## Density of states near the Fermi level and outward shift of the neighbours of point defects in crystals that contain nickel

These are calculated values, not measured ones: density of states near the Fermi level and outward shift of the neighbours for 18 point defects in crystals that contain nickel, computed with PBE using VASP.

```json
[
  {"crystal": "CoNi3Si8", "crystal structure": "I4/mmm", "defect": "Ni-on-Si antisite, cell of 24 atoms", "DOS within 0.4 eV of the Fermi level (states/eV per atom)": 0.3, "mean outward shift of neighbours (Å)": 0.144},
  {"crystal": "FeNiSi4", "crystal structure": "R-3m", "defect": "Si-on-Ni antisite, cell of 24 atoms", "DOS within 0.4 eV of the Fermi level (states/eV per atom)": 0.4, "mean outward shift of neighbours (Å)": 0.115},
  {"crystal": "CoNi2S4", "crystal structure": "spinel", "defect": "Ni-on-Co antisite, cell of 28 atoms", "DOS within 0.4 eV of the Fermi level (states/eV per atom)": 0.6, "mean outward shift of neighbours (Å)": 0.047},
  {"crystal": "NiSi", "crystal structure": "P2_13", "defect": "Si-on-Ni antisite, cell of 32 atoms", "DOS within 0.4 eV of the Fermi level (states/eV per atom)": 0.4, "mean outward shift of neighbours (Å)": 0.044},
  {"crystal": "NiAs", "crystal structure": "NiAs type", "defect": "Ni-on-As antisite, cell of 32 atoms", "DOS within 0.4 eV of the Fermi level (states/eV per atom)": 0.7, "mean outward shift of neighbours (Å)": 0.036},
  {"crystal": "Al2NiRu", "crystal structure": "P4/mmm", "defect": "Al-on-Ru antisite, cell of 32 atoms", "DOS within 0.4 eV of the Fermi level (states/eV per atom)": 0.4, "mean outward shift of neighbours (Å)": 0.033},
  {"crystal": "TiAl3Ni2", "crystal structure": "P-3m1", "defect": "Ni vacancy, cell of 23 atoms", "DOS within 0.4 eV of the Fermi level (states/eV per atom)": 0.8, "mean outward shift of neighbours (Å)": -0.003},
  {"crystal": "AlNiCu", "crystal structure": "P3m1", "defect": "Ni vacancy, cell of 26 atoms", "DOS within 0.4 eV of the Fermi level (states/eV per atom)": 0.6, "mean outward shift of neighbours (Å)": -0.004},
  {"crystal": "Ni3RuSi8", "crystal structure": "Pm-3m", "defect": "Ni vacancy, cell of 23 atoms", "DOS within 0.4 eV of the Fermi level (states/eV per atom)": 0.3, "mean outward shift of neighbours (Å)": -0.006},
  {"crystal": "NiPd2IrGe2", "crystal structure": "P-4m2", "defect": "Pd vacancy, cell of 23 atoms", "DOS within 0.4 eV of the Fermi level (states/eV per atom)": 0.4, "mean outward shift of neighbours (Å)": -0.007},
  {"crystal": "FeCoNi", "crystal structure": "P3m1", "defect": "Ni-on-Fe antisite, +1.5% biaxial strain in the (0001) plane, cell of 27 atoms", "DOS within 0.4 eV of the Fermi level (states/eV per atom)": 1.2, "mean outward shift of neighbours (Å)": -0.011},
  {"crystal": "NiB", "crystal structure": "Cmcm", "defect": "B vacancy, cell of 23 atoms", "DOS within 0.4 eV of the Fermi level (states/eV per atom)": 0.4, "mean outward shift of neighbours (Å)": -0.014},
  {"crystal": "NiPdAs", "crystal structure": "P-62m", "defect": "Pd vacancy, cell of 26 atoms", "DOS within 0.4 eV of the Fermi level (states/eV per atom)": 0.6, "mean outward shift of neighbours (Å)": -0.015},
  {"crystal": "Ni3Pt", "crystal structure": "Cu3Au type", "defect": "Ni vacancy, cell of 31 atoms", "DOS within 0.4 eV of the Fermi level (states/eV per atom)": 1.5, "mean outward shift of neighbours (Å)": -0.020},
  {"crystal": "CoNiSi4", "crystal structure": "P4/mmm", "defect": "Co-on-Ni antisite, cell of 24 atoms", "DOS within 0.4 eV of the Fermi level (states/eV per atom)": 0.2, "mean outward shift of neighbours (Å)": -0.027},
  {"crystal": "Co2NiSi6", "crystal structure": "P-3m1", "defect": "Co-on-Ni antisite, cell of 36 atoms", "DOS within 0.4 eV of the Fermi level (states/eV per atom)": 0.3, "mean outward shift of neighbours (Å)": -0.028},
  {"crystal": "Fe6NiPt", "crystal structure": "Fm-3m", "defect": "Fe-on-Pt antisite, cell of 32 atoms", "DOS within 0.4 eV of the Fermi level (states/eV per atom)": 1.2, "mean outward shift of neighbours (Å)": -0.037},
  {"crystal": "NiAs2", "crystal structure": "Pa-3", "defect": "Ni-on-As antisite, cell of 24 atoms", "DOS within 0.4 eV of the Fermi level (states/eV per atom)": 0.4, "mean outward shift of neighbours (Å)": -0.113}
]
```

There is no clear trend between the density of states near the Fermi level and the outward shift of the neighbours here.